**Table of Debye temperature and Young's modulus for crystals of space group Fmmm**

I calculated the Debye temperature and Young's modulus of 8 crystals of space group Fmmm with MACE-MPA-0 in MACE 0.3.16, and the table below lists the results.

| crystal | elastic Debye temperature (K) | Young's modulus (GPa) |
|---|---|---|
| ZrSi4GeSn2O16 | 715.88 | 292.4 |
| CoNiB | 587.55 | 281.7 |
| HfSiGe2Sn4O16 | 567.83 | 250.6 |
| MnFe4Co6Ni4Pd | 444.91 | 206.1 |
| CoMo2 | 342.59 | 165.9 |
| Ti4Si3Ge | 401.80 | 113.8 |
| ScTaFe | 257.24 | 98.6 |
| MnSnBi | 215.82 | 80.0 |

Of all entries, ZrSi4GeSn2O16 comes out with the highest Debye temperature (715.88 K), while MnSnBi has the lowest (215.82 K). Crystals with a higher Young's modulus mostly have a higher Debye temperature as well, though not without exceptions. CoMo2 does not fit this: its Young's modulus is higher than that of Ti4Si3Ge (165.9 GPa against 113.8 GPa), yet its Debye temperature is lower (342.59 K against 401.80 K). Mean Debye temperature: 561.84 K over the 3 crystals that contain germanium, 369.62 K over the rest.